The table lists the maximum gap near the Fermi level and maximum atomic spin moment of 15 point defects in crystals that contain chlorine, calculated with HSE06 in VASP 6.6.1. Relaxation of the crystal structures was done first, with PBEsol.

| crystal | crystal structure | defect | max. gap near the Fermi level (eV) | max. spin moment of an atom (μB) |
|---|---|---|---|---|
| K3BaSe2Cl | P4/mmm | Cl vacancy, cell of 27 atoms | 1.03 | 0.01 |
| Li4H8Br3ClO4 | Pm | 25% Ni | 1.59 | 0.94 |
| Cs2MnCl4 | I4/mmm | Sb-doped, cell of 28 atoms | 1.83 | 4.53 |
| Cs2PtCl6 | Fm-3m | Pt vacancy, cell of 35 atoms | 2.37 | 0.64 |
| PbCl2 | – | 7.14% Te, sheet | 2.37 | 0.42 |
| La2Br3Cl3 | Pm | 16.7% Se | 2.67 | 0.51 |
| Li3Ag3BrCl5 | P3m1 | Ag vacancy (site 2 of 3), cell of 35 atoms | 2.88 | 0.08 |
| Na6MnCl8 | Fm-3m | Cl vacancy (5-fold site), cell of 29 atoms | 2.99 | 4.55 |
| CsCl | rock salt | S-doped, cell of 32 atoms | 3.05 | 0.51 |
| MnNiCl4 | – | 16.7% In, sheet | 3.05 | 4.55 |
| Na5BrCl4 | R-3m | H interstitial, cell of 31 atoms | 3.12 | 0.33 |
| RbNiCl3 | P6_3/mmc | Rb vacancy, cell of 29 atoms | 3.32 | 1.56 |
| CrH12IN4Cl2 | C2/m | I-on-Cl antisite, cell of 40 atoms | 3.64 | 2.95 |
| Cs2AlAgCl6 | Fm-3m | Ag vacancy, cell of 39 atoms | 3.67 | 0.14 |
| Cs2BrCl | P4/mmm | 25% S, +1.2% biaxial strain in the (001) plane | 4.21 | 0.53 |

The maximum atomic spin moment and the maximum gap near the Fermi level vary here without a clear connection. Of the crystals listed, Cs2BrCl with 25% S has the largest maximum gap near the Fermi level, at 4.21 eV, and the Cl vacancy in K3BaSe2Cl the smallest, at 1.03 eV.